Crystals of two elements: calculated minimum direct gaps

Calculated values of the minimum direct gaps for 11 crystals of two elements are summarized below. The calculations used LDA as implemented in FLEUR. The calculations start from structures that had been relaxed with PBE+D3(BJ). The mean atomic mass needs no calculation, since it follows from the chemical formula alone.

```
crystal  structure  mean atomic mass (u)  minimum direct gap (eV)
HgO           Imm2                108.29                     0.33
WO2       P6_3/mmc                 71.95                     1.46
AuI       P4_2/ncm                161.94                     1.50
WSe2      P6_3/mmc                113.93                     1.56
PbI2     CdI2 type                153.67                     2.00
TiCl4         P2/c                 37.93                     2.32
MgCl2     fluorite                 31.74                     3.47
MgI2     CdI2 type                 92.70                     3.48
BaCl2         Pnma                 69.41                     4.78
TaF5          I4/m                 45.99                     5.07
MgF2        rutile                 20.77                     6.59
```

Among these crystals, MgF2 has the largest minimum direct gap, 6.59 eV, and HgO the smallest, 0.33 eV. As a rule, though not without exceptions, the crystals with the larger minimum direct gaps show the lower mean atomic masses. Compared with WO2, PbI2 has a larger minimum direct gap (2.00 eV versus 1.46 eV) but a mean atomic mass that is higher (153.67 u versus 71.95 u), contrary to the general tendency. Taking only the 3 crystals that contain magnesium, the mean minimum direct gap comes to 4.51 eV. Over all other entries it is 2.38 eV.